Here are 8 single layers. The mean nearest-neighbour distance and energy above the bulk in each row come from CHGNet 0.3.0+D3(BJ) calculations run in the chgnet package.

| crystal | mean nearest-neighbour distance (Å) | energy above the bulk (J/m²) |
|---|---|---|
| CdBr2 | 2.8080 | 0.203 |
| GaInS2 | 2.4550 | 0.370 |
| CdCl2 | 2.6679 | 0.155 |
| CdI2 | 3.0107 | 0.221 |
| Ta2Mo2O11 | 1.8284 | 0.473 |
| GeSeS | 2.4717 | 0.402 |
| SnO | 2.1462 | 0.343 |
| GaS | 2.3467 | 0.384 |

Crystals with a larger mean nearest-neighbour distance mostly have a lower energy above the bulk. GeSeS and SnO go against this. GeSeS has the larger mean nearest-neighbour distance, 2.4717 Å to 2.1462 Å, while its energy above the bulk of 0.402 J/m² is higher than the 0.343 J/m² of SnO.